### Calculated in-plane Young's modulus and net spin moment per atom for sheets that contain bromine

The table lists in-plane Young's modulus and net spin moment per atom for 6 sheets that contain bromine. All values were calculated with PBEsol in VASP.

```
crystal	in-plane Young's modulus (N/m)	net moment per atom (μB)
CoBrCl	20.8	0.998
FeBr2	38.9	1.333
FeBrCl	40.2	1.333
NiBr2	48.8	0.667
NiBrCl	50.1	0.667
CrGaS2Br2	76.4	0.500
```

Net spin moment per atom and in-plane Young's modulus tend to move in opposite directions. A larger net spin moment per atom usually comes with a lower in-plane Young's modulus. FeBrCl and CoBrCl go against this. FeBrCl has the larger net spin moment per atom (1.333 μB against 0.998 μB), yet its in-plane Young's modulus is higher: 40.2 N/m against 20.8 N/m.